Using SIESTA at the RPBE level, the electron affinity and band gap were worked out for 8 films with (001) faces that contain oxygen, as the table shows. All crystal structures had been relaxed beforehand using PBE.

| crystal | crystal structure | film | electron affinity (eV) | band gap (eV) |
|---|---|---|---|---|
| Ag2CO3(001) | P2_1/m | 10.0 Å | 4.646 | 1.184 |
| MoPbO4(001) | I4_1/a | 12.3 Å | 4.189 | 2.788 |
| MgTi2O5(001) | Cmcm | 10.1 Å | 3.542 | 2.162 |
| ScTaO4(001) | P2/c | 7.7 Å | 3.185 | 2.995 |
| HfSiO4(001) | I4_1/a | 7.9 Å | 2.628 | 4.562 |
| HfO2(001) | P2_1/c | 5.2 Å | 2.405 | 4.363 |
| ScAlO3(001) | C2/m | 19.2 Å | 1.952 | 3.841 |
| SrZrO3(001) | Pnma | 8.7 Å | 1.779 | 3.502 |

The electron affinity and the band gap tended to move in opposite directions in this table. One exception was HfSiO4(001) compared with SrZrO3(001). Its electron affinity was larger, at 2.628 eV versus 1.779 eV, but its band gap, at 4.562 eV, was larger than the 3.502 eV of SrZrO3(001). At one end of the range was HfSiO4(001), with a band gap of 4.562 eV. At the other was Ag2CO3(001), with 1.184 eV.